# The maximum shift of a host atom, outward shift of the neighbours and defect formation energy of point defects in crystals that contain nitrogen from calculation

Each row of the table is one of 6 point defects in crystals that contain nitrogen. The columns give the maximum shift of a host atom, outward shift of the neighbours and defect formation energy. All entries were obtained with PET-OMat-S in UPET 0.3.1.

```
crystal,crystal structure,defect,max. shift of a host atom (Å),mean outward shift of neighbours (Å),defect formation energy (eV)
TiMoN2,P3m1,"N vacancy (site 1 of 4), cell of 31 atoms",0.03,0.0,3.408
HfTiNbN3,Imm2,"N vacancy (site 2 of 3), cell of 29 atoms",0.10,0.0,2.751
AlGa3In2N6,P3m1,"N vacancy (site 1 of 6), cell of 47 atoms",0.21,0.0,2.132
BaC2S2N2,C2/c,"N vacancy, cell of 27 atoms",1.03,-0.8,3.299
Al5GaAs2N4,P3m1,"As vacancy (site 1 of 2), cell of 35 atoms",0.35,-0.3,-0.720
Nb2VN3,P-6m2,"V vacancy, cell of 23 atoms",0.10,0.1,3.844
```

Crystals with a larger maximum shift of a host atom mostly have a smaller outward shift of the neighbours. Compare the V vacancy in Nb2VN3 with the N vacancy in TiMoN2. The V vacancy in Nb2VN3 has the larger maximum shift of a host atom of the two, 0.10 Å against 0.03 Å. Its outward shift of the neighbours is still larger, 0.1 Å against 0.0 Å. This pair is an exception. The largest maximum shift of a host atom in the table belongs to the N vacancy in BaC2S2N2, with 1.03 Å. The smallest belongs to the N vacancy in TiMoN2, with 0.03 Å.